**Lattice parameter a and Fermi velocity of crystals of space group P4/mmm that contain copper**

The table holds calculated lattice parameter a and Fermi velocity. It covers 8 crystals of space group P4/mmm that contain copper. The calculations used vdW-DF-C09 in SIESTA 5.4.2.

```
crystal   a (Å)  mean Fermi velocity (×10⁵ m/s)
CoCu3    4.1716                           2.963
CdCuO2   3.8490                           5.872
InCuPt2  4.0210                           6.081
InCuPb2  4.6616                           9.775
Al2Cu    4.1201                          10.168
InCuAg2  3.9892                          11.632
InCuAu2  4.1858                          12.106
Ga2InCu  4.1083                          12.386
```

The lattice parameter a is largest for InCuPb2, 4.6616 Å, and smallest for CdCuO2, 3.8490 Å. The lattice parameter a does not predict the Fermi velocity here. No clear tendency is visible. The lattice parameter a is almost equal for CoCu3 (4.1716 Å) and InCuAu2 (4.1858 Å). The Fermi velocity is not: 2.963 ×10⁵ m/s against 12.106 ×10⁵ m/s.